For 6 crystals of space group P3m1 that contain sulfur, lattice parameter a, formation energy and refractive index were calculated with LDA using VASP and are tabulated below.

\begin{tabular}{lrrr}
\hline
crystal & a (Å) & formation energy (eV/atom) & long-wavelength refractive index \\
\hline
CaZnSeS & 4.06 & -1.23 & 2.33 \\
MgZnSeS & 3.93 & -1.05 & 2.35 \\
Mg3ZnS4 & 3.90 & -1.35 & 2.15 \\
Zn2SeS & 3.84 & -0.76 & 2.58 \\
Ga2CS & 3.43 & -0.09 & 2.86 \\
Al2CS & 3.41 & -0.51 & 2.68 \\
\hline
\end{tabular}

Every crystal holds the same rank in formation energy as in refractive index. Of all entries, Ga2CS has the highest refractive index and Mg3ZnS4 the lowest refractive index, at 2.86 and 2.15.